Listed here are 10 point defects in crystals that contain carbon with their density of states near the Fermi level and distance to the site's neighbours. The values come from calculations with rev-vdW-DF2, run in CP2K.

| crystal | crystal structure | defect | DOS within 0.4 eV of the Fermi level (states/eV per atom) | mean distance to neighbours (Å) |
|---|---|---|---|---|
| Si3C | P-4m2 | Ga-doped, +1.2% biaxial strain in the (001) plane, cell of 32 atoms | 0.2 | 2.333 |
| Hf2Ta3C5 | R-3m | 6.67% O | 0.3 | 2.364 |
| Ti2GeC | P6_3/mmc | 25% Si | 0.6 | 2.644 |
| NbWCN | P3m1 | 11.1% Ta | 0.2 | 2.229 |
| Si2GeC | R3m | P-doped, cell of 28 atoms | 0.2 | 2.417 |
| GeSnPbC | R3m | 25% Ga | 0.2 | 2.661 |
| HfTaC2 | R-3m | 14.3% W | 0.3 | 2.222 |
| HfTi4CN4 | R3m | 8.33% Se | 0.4 | 2.470 |
| LaBC | I4mm | Lu-doped, cell of 24 atoms | 0.3 | 2.735 |
| NbGeC2 | P3m1 | 25% Ta | 0.3 | 2.064 |

Across these crystals, distances to the site's neighbours and densities of states near the Fermi level vary without evident connection. The distance to the site's neighbours ranges from 2.064 Å for NbGeC2 with 25% Ta to 2.735 Å for Lu-doped LaBC. Similar distance to the site's neighbours does not imply similar density of states near the Fermi level: Ti2GeC with 25% Si (2.644 Å, 0.6 states/eV per atom) and GeSnPbC with 25% Ga (2.661 Å, 0.2 states/eV per atom) show this.